Crystals that contain indium: volume per atom and density

Below are 6 crystals that contain indium with their volume per atom and density. All values were calculated with AM05 using VASP 6.6.1.

```
crystal               volume per atom (Å³)  density (g/cm³)
InBi (P4/nmm)                         29.3             9.19
InAs (zinc blende)                    28.4             5.54
InP (zinc blende)                     25.5             4.75
In2Au (antifluorite)                  23.5            10.06
InPd (rock salt)                      19.6             9.36
InPd (CsCl type)                      17.1            10.75
```

On the whole, as density rises, volume per atom falls, with some departures. Compare InBi with InP: density 9.19 g/cm³ against 4.75 g/cm³, volume per atom 29.3 Å³ against 25.5 Å³. The density of InBi is higher, yet its volume per atom is larger. Although InBi has the larger volume per atom, it is denser than InP, since its atoms weigh more on average, 161.9 u against 72.9 u. Nearly equal density does not mean nearly equal volume per atom. For InBi and InPd (rock salt) the density is 9.19 g/cm³ and 9.36 g/cm³, the volume per atom 29.3 Å³ and 19.6 Å³. The highest density in the table belongs to InPd (CsCl type) (10.75 g/cm³), the lowest to InP (4.75 g/cm³).